Table of elastic constant C13 and shear modulus for crystals that contain lithium

We ran MACE-MPA-0 calculations in MACE 0.3.16 for 11 crystals that contain lithium. The table shows the resulting elastic constant C13 and shear modulus. No calculation is needed for the mean atomic mass. The formula gives it.

```
crystal      structure  mean atomic mass (u)  C13 (GPa)  shear modulus (GPa)
Li7Mg            P-6m2                   9.1          6                  4.8
CaLi4ZnSn2        R-3m                  46.3         10                 10.2
Sr4LiMg           I422                  63.6         11                  8.5
Li4CS6O           P31m                  20.7         14                 21.1
BaLi4N2       I4_1/amd                  27.6         20                 21.4
Li2CdSiSe4         I-4                  58.8         27                 14.5
Li6IClO2        P4/mmm                  23.6         29                 29.5
Li5TiAs2N       P4/mmm                  27.4         31                 36.7
Li4Fe4BiAs3       P4mm                  57.1         32                 25.4
LiGaO2        P4_12_12                  27.2         62                 42.8
LiMg2In2Pd3      P-4m2                  75.6         70                 31.4
```

The shear modulus spans from 4.8 GPa for Li7Mg to 42.8 GPa for LiGaO2. Compare the shear modulus and elastic constant C13 columns. Mostly, where the shear modulus is higher, the elastic constant C13 is higher too. Compare CaLi4ZnSn2 (shear modulus 10.2 GPa, elastic constant C13 10 GPa) with Sr4LiMg (shear modulus 8.5 GPa, elastic constant C13 11 GPa). CaLi4ZnSn2 has the higher shear modulus, yet the lower elastic constant C13.